**Table of band gaps for crystals of space group Pm-3m that contain tellurium**

My calculations with PBE in PySCF 2.15.1 gave the band gaps of the 8 crystals of space group Pm-3m that contain tellurium shown in the table. All structures were taken from an earlier relaxation with PBEsol. I did not calculate the mean atomic mass, since it can be worked out from the chemical formula alone.

| crystal | mean atomic mass (u) | band gap (eV) |
|---|---|---|
| CdPb3Te4 | 155.6 | 0.0 |
| Te | 127.6 | 0.0 |
| BaSr3Te4 | 113.8 | 1.6 |
| BaPb3Te4 | 158.7 | 0.7 |
| Ba4Te3Se | 126.4 | 1.5 |
| Ba3SrTe4 | 126.3 | 1.4 |
| Ba3PbTe4 | 141.2 | 0.9 |
| Ba4TeSe3 | 114.2 | 1.8 |

The mean atomic mass and the band gap mostly move in opposite directions: when the mean atomic mass is higher, the band gap is usually smaller. An example that breaks the pattern is BaPb3Te4 compared with Te. Its mean atomic mass (158.7 u) is higher than that of Te (127.6 u), and still its band gap (0.7 eV) is larger than the 0.0 eV of Te. The mean atomic mass is almost equal for Te (127.6 u) and Ba3SrTe4 (126.3 u). Their band gap, however, differs clearly: 0.0 eV for Te and 1.4 eV for Ba3SrTe4. I split the table into the 3 crystals that contain lead and the rest. The first group has a mean band gap of 0.5 eV, the second one of 1.3 eV. The band gaps in this report come from PBE, which usually gives smaller values than measurements do.